# Table of elastic constant C44, maximum zone-centre phonon frequency without LO shift and shear modulus for crystals that contain nitrogen

PET-MAD-S 1.6 calculations in UPET give the elastic constant C44, maximum zone-centre phonon frequency without LO shift and shear modulus of the 12 crystals that contain nitrogen listed here.

\begin{tabular}{lrrrr}
\hline
crystal & structure & C44 (GPa) & max. phonon at Γ, no LO shift (cm⁻¹) & shear modulus (GPa) \\
\hline
La2TiS2N2 & P-6m2 & 9.38 & 486.7 & 28.66 \\
CdSnN2 & R3m & 35.67 & 677.1 & 41.24 \\
W2MoN3 & P3m1 & 38.14 & 728.0 & 65.58 \\
Sn3N4 & I-43d & 77.03 & 718.4 & 44.74 \\
Al4P3N & P-43m & 81.54 & 521.0 & 62.27 \\
Al3GaInN5 & R3m & 82.57 & 830.0 & 101.50 \\
MoN & NiAs type & 129.66 & 634.6 & 130.10 \\
Sc6InN7 & R-3m & 135.96 & 674.5 & 150.19 \\
Ta6CN2 & P312 & 154.54 & 647.2 & 122.63 \\
Ti3Nb2N5 & R-3m & 178.58 & 572.0 & 126.71 \\
Zr2HfV2N5 & R-3m & 178.85 & 614.9 & 137.27 \\
TaN & NiAs type & 192.13 & 673.1 & 185.33 \\
\hline
\end{tabular}

TaN has the highest shear modulus, 185.33 GPa, and La2TiS2N2 the lowest, 28.66 GPa. Crystals with a higher shear modulus mostly have a higher elastic constant C44 as well. One exception is MoN. Its shear modulus is higher than that of Ta6CN2, 130.10 GPa against 122.63 GPa, but its elastic constant C44 is lower, 129.66 GPa against 154.54 GPa. One more counterexample is given by Sc6InN7 and Ti3Nb2N5. The shear modulus of Sc6InN7, 150.19 GPa, is higher than the 126.71 GPa of Ti3Nb2N5, yet the elastic constant C44 of Sc6InN7, 135.96 GPa, is lower than the 178.58 GPa of Ti3Nb2N5.